Calculated band gap and electron affinity for sheets that contain sulfur

Listed below are the band gap and electron affinity of 7 sheets that contain sulfur. All values were calculated with PBE using Quantum ESPRESSO. Prior to these calculations, the structures had been relaxed with LDA.

| crystal | band gap (eV) | electron affinity (eV) |
|---|---|---|
| CrSBr | 0.543 | 5.052 |
| MnSnP2Se4S2 | 0.729 | 4.123 |
| MnSnP2S6 | 0.942 | 4.293 |
| GaSBr | 1.490 | 4.719 |
| MoSeS | 1.755 | 3.792 |
| NbReW2S8 | 1.782 | 4.017 |
| MoS2 | 1.877 | 4.033 |

The electron affinity mostly decreases as the band gap increases. This does not hold for GaSBr and MnSnP2Se4S2. The band gap of GaSBr is larger, 1.490 eV against 0.729 eV, while its electron affinity is larger, 4.719 eV against 4.123 eV. The electron affinity ranges from 3.792 eV for MoSeS to 5.052 eV for CrSBr.